Listed below are 11 crystals that contain tin together with their band gaps, as calculated with revPBE in GPAW. All structures were first relaxed with PBE and then used as they were. Only the mean atomic mass is not a calculated quantity here. It is determined by the chemical formula.

```
crystal,mean atomic mass (u),band gap (eV)
Ge2SnTe2Se (Imm2),100,0.0
Cu3Ag3Sn2 (Pmm2),94,0.0
Au4SnPbP4 (Amm2),124,0.0
K2SnI6 (P4/mnc),106,0.7
SnSe2 (Fd-3m),92,0.5
K2SnCl6 (P4/mnc),46,2.7
InAgSn (P3m1),114,0.0
InCuSn (P3m1),99,0.0
Si4GeSn (Imm2),51,0.4
Ba3HfSn2O9 (Cmmm),65,1.9
ZrSnO4 (I4_1/amd),46,2.6
```

On the whole, the mean atomic mass is lower in crystals whose band gap is larger, although not in every case. One exception is K2SnI6: its band gap of 0.7 eV is larger than that of Cu3Ag3Sn2 (0.0 eV), but its mean atomic mass, 106 u, is higher than the 94 u of Cu3Ag3Sn2.